Comparing crystals that contain sulfur by elastic constant C12 and density

Using the unnamed code and rVV10, we calculated the elastic constant C12 and density for 8 crystals that contain sulfur, and the table shows the results.

```
crystal,C12 (GPa),density (g/cm³)
Si2SeS3 (P-3m1),41.45,3.26
CS2 (rutile),7.40,1.63
ThS (rock salt),31.26,9.12
Ga3InS4 (P3m1),28.18,4.00
ZrSn3S8 (P-3m1),31.88,4.15
W4Te3Se3S2 (P3m1),37.86,8.75
HgGeS (P3m1),17.01,6.39
Nb3SnS8 (P-3m1),19.93,4.18
```

In this set, the elastic constant C12 does not follow the density in any obvious way.